Calculated defect formation energy, outward shift of the neighbours and maximum shift of a host atom of point defects in crystals that contain zirconium

The table lists the defect formation energy, outward shift of the neighbours and maximum shift of a host atom of 12 point defects in crystals that contain zirconium, calculated with MACE-MPA-0 in MACE.

| crystal | crystal structure | defect | defect formation energy (eV) | mean outward shift of neighbours (Å) | max. shift of a host atom (Å) |
|---|---|---|---|---|---|
| ZrCd2O4 | spinel | O vacancy, cell of 27 atoms | 4.480 | -0.19 | 0.294 |
| ZrW2 | cubic Laves | W-on-Zr antisite, cell of 24 atoms | 1.375 | -0.03 | 0.044 |
| Zr2HfTiO8 | I-42m | Hf-on-Zr antisite, cell of 48 atoms | -0.586 | -0.03 | 0.030 |
| Mg2Zr3O8 | P6_3mc | Zr-on-Mg antisite (4-fold site), cell of 26 atoms | -0.251 | -0.02 | 0.385 |
| Zr3Hf3CN5 | P2/m | N vacancy (site 3 of 3), cell of 23 atoms | 3.267 | 0.02 | 0.041 |
| ZrRu | CsCl type | Zr-on-Ru antisite, cell of 32 atoms | 1.118 | 0.05 | 0.054 |
| ZrNi3 | P6_3/mmc | Zr-on-Ni antisite, cell of 24 atoms | 3.432 | 0.07 | 0.200 |
| Zr2CN | P4/mmm | N vacancy, cell of 31 atoms | 3.584 | 0.09 | 0.089 |
| Zr2Hf3N5 | R-3m | Hf vacancy (site 1 of 2), cell of 29 atoms | 2.311 | 0.11 | 0.116 |
| Zr3C2 | R-3c | Zr vacancy, cell of 29 atoms | 3.593 | 0.11 | 0.167 |
| ZrHfO4 | Cmmm | Hf vacancy, cell of 23 atoms | 15.537 | 0.36 | 1.020 |
| ZrHf3O8 | P-42m | Hf vacancy (site 1 of 2), cell of 23 atoms | 16.060 | 0.39 | 0.612 |

The largest maximum shift of a host atom in the table belongs to the Hf vacancy in ZrHfO4 (1.020 Å). The smallest belongs to the Hf-on-Zr antisite in Zr2HfTiO8 (0.030 Å). In general, the maximum shift of a host atom is larger where the defect formation energy is higher, although the trend is not strict.

The tendency does not hold for the N vacancy in Zr2CN and the Zr-on-Mg antisite in Mg2Zr3O8. Although the N vacancy in Zr2CN has a higher defect formation energy (3.584 eV, against -0.251 eV for the Zr-on-Mg antisite in Mg2Zr3O8), its maximum shift of a host atom of 0.089 Å is smaller than the 0.385 Å of the Zr-on-Mg antisite in Mg2Zr3O8. For the 5 crystals that contain oxygen, the maximum shift of a host atom averages 0.468 Å. The remaining crystals average 0.102 Å.